## Data: bulk modulus and mean nearest-neighbour distance of crystals that contain calcium

Below are bulk modulus and mean nearest-neighbour distance for 11 crystals that contain calcium. The values were computed with SevenNet-l3i5, using SevenNet 0.13.0.

```
crystal	structure	bulk modulus (GPa)	mean nearest-neighbour distance (Å)
CaNb2PbO6	P4/mmm	162	2.20
Sr5Ca3	I4/mmm	14	4.12
Ca3BiN	Pm-3m	54	2.66
CaLaPd4As4	C2/m	94	2.69
Ca2BiSbO6	C2/m	128	2.12
Sr2CaMgC4O12	Pm	67	1.52
Ca2Ir2S5O	Amm2	68	2.33
BaCaSn2O6	P4/mmm	143	2.22
CaTaO3	cubic perovskite	197	2.18
Ca3MnO4	P4/mmm	111	2.32
BaCa4Si3	P4/mmm	38	2.99
```

The table shows a tendency toward a lower bulk modulus in crystals with a larger mean nearest-neighbour distance. The tendency does not hold for BaCaSn2O6 and Sr2CaMgC4O12. Although the mean nearest-neighbour distance of BaCaSn2O6 (2.22 Å) is larger than that of Sr2CaMgC4O12 (1.52 Å), its bulk modulus (143 GPa) is higher than that of Sr2CaMgC4O12 (67 GPa). Of the crystals listed, Sr5Ca3 has the largest mean nearest-neighbour distance and Sr2CaMgC4O12 the smallest.